Here 10 gallium-doped crystals are listed with change in volume per atom, substitution energy and distance to the site's neighbours. These values were calculated in VASP with PBE.

| crystal | crystal structure | defect | change in volume (%) | substitution energy (eV) | mean distance to neighbours (Å) |
|---|---|---|---|---|---|
| SiO2 | P3_221 | Ga-doped, cell of 27 atoms | 3.615 | 5.61 | 1.83 |
| TaC | P6_3mc | Ga-doped, cell of 32 atoms | -0.345 | 2.06 | 2.07 |
| Al2PN | P3m1 | Ga-doped, cell of 36 atoms | 0.525 | 1.19 | 2.17 |
| YSc2InN4 | I4/mmm | Ga-doped, cell of 32 atoms | -0.001 | 4.12 | 2.34 |
| Si7Ge | R3m | Ga-doped, cell of 32 atoms | 0.538 | 0.62 | 2.40 |
| Zn2HgSn3P6 | P-4m2 | Ga-doped, cell of 24 atoms | -2.119 | 0.01 | 2.41 |
| Ti4Si3Ge | Fmmm | Ga-doped, cell of 32 atoms | -0.116 | -0.03 | 2.76 |
| Al5CoAg2 | P-3m1 | Ga-doped, cell of 32 atoms | 0.235 | 0.08 | 2.88 |
| LuInAu2 | Heusler | Ga-doped, cell of 32 atoms | -0.791 | 0.17 | 2.93 |
| PdPb2 | I4/mcm | Ga-doped, cell of 24 atoms | -1.543 | -0.02 | 3.40 |

Crystals with a higher substitution energy mostly have a smaller distance to the site's neighbours. The rule has exceptions. One exception is Ga-doped LuInAu2. Its substitution energy of 0.17 eV exceeds the 0.01 eV of Ga-doped Zn2HgSn3P6. Its distance to the site's neighbours, 2.93 Å, is nevertheless larger than the 2.41 Å of Ga-doped Zn2HgSn3P6. Of the crystals in the table, Ga-doped SiO2 has the highest substitution energy, at 5.61 eV. The lowest substitution energy belongs to Ga-doped Ti4Si3Ge, at -0.03 eV. The energies are for neutral defects. Exchange of atoms is with the pure elements.